For 12 sheets that contain oxygen, I ran r2SCAN+rVV10 calculations in the unnamed plane-wave code and collected the electron affinity, minimum direct gap and ionisation energy in the table below.

```
crystal           form  electron affinity (eV)  minimum direct gap (eV)  ionisation energy (eV)
Tl2O          2 layers                   3.929                     1.05                    4.98
CoAuH4O4      2 layers                   2.731                     1.16                    3.33
NbI2O     single layer                   4.385                     1.19                    5.54
MgMn2O8       2 layers                   6.810                     1.92                    8.73
TiGeO3    single layer                   4.093                     2.31                    6.09
ZnPb2O3   single layer                   2.034                     2.36                    4.38
ZnSn2O3   single layer                   2.910                     2.50                    5.30
V2O5      single layer                   6.645                     2.76                    9.17
PbSeO3        3 layers                   2.452                     3.60                    5.99
MgTiO3    single layer                   1.446                     3.95                    5.40
MgH2O2        4 layers                   0.605                     4.11                    4.71
ZnWO4     single layer                   3.934                     4.23                    7.94
```

There is a tendency for the electron affinity to be larger where the ionisation energy is higher. An exception to this is PbSeO3 compared with Tl2O. Its ionisation energy is higher (5.99 eV against 4.98 eV), and still its electron affinity (2.452 eV) is smaller than that of Tl2O (3.929 eV). The trend also fails for MgTiO3 and CoAuH4O4. For MgTiO3 the ionisation energy is 5.40 eV, against 3.33 eV for CoAuH4O4, so its ionisation energy is higher. Its electron affinity, however, is smaller: 1.446 eV compared with 2.731 eV. V2O5 has the highest ionisation energy in the table at 9.17 eV, and CoAuH4O4 the lowest ionisation energy at 3.33 eV.